Calculated ionisation energy and minimum direct gap of films that contain chlorine

For 10 films that contain chlorine, we worked out the ionisation energy and minimum direct gap. The method was PBE, and the program was SIESTA. The table shows the values. The crystal structures were relaxed with PBEsol before these calculations.

```
crystal             crystal structure    film  ionisation energy (eV)  minimum direct gap (eV)
KClO4(001)                       Pnma   3.6 Å                     7.1                    5.937
Na3Li3I2Cl4(110)                 P2/m   6.9 Å                     5.9                    4.337
K5Br2Cl3(100)                    Immm   4.5 Å                     5.7                    4.920
BaCSNCl(010)                   P2_1/m   9.2 Å                     5.6                    4.114
LaClO(100)                     P4/nmm   8.1 Å                     5.6                    4.564
Cs5Br4Cl(100)                    I4/m  16.9 Å                     5.2                    4.381
NaLi2Sc3N3Cl3(010)                 Cm  15.0 Å                     4.7                    2.999
Cs3Rb3IBr2Cl3(010)               Cmm2   8.7 Å                     4.7                    4.322
Ca2NCl(11-20)                    R-3m  10.9 Å                     2.3                    1.641
Rb4PCl(100)                    Pmn2_1  10.7 Å                     1.0                    0.227
```

In the table, the ionisation energy ranges from 1.0 eV for Rb4PCl(100) to 7.1 eV for KClO4(001). So KClO4(001) has the highest ionisation energy and Rb4PCl(100) the lowest ionisation energy. Crystals with a larger minimum direct gap mostly have a higher ionisation energy as well. This is a trend, not a strict rule. Compare LaClO(100) with Na3Li3I2Cl4(110). The minimum direct gap is larger for LaClO(100) (4.564 eV) than for Na3Li3I2Cl4(110) (4.337 eV). But the ionisation energy of LaClO(100) (5.6 eV) is lower than that of Na3Li3I2Cl4(110) (5.9 eV).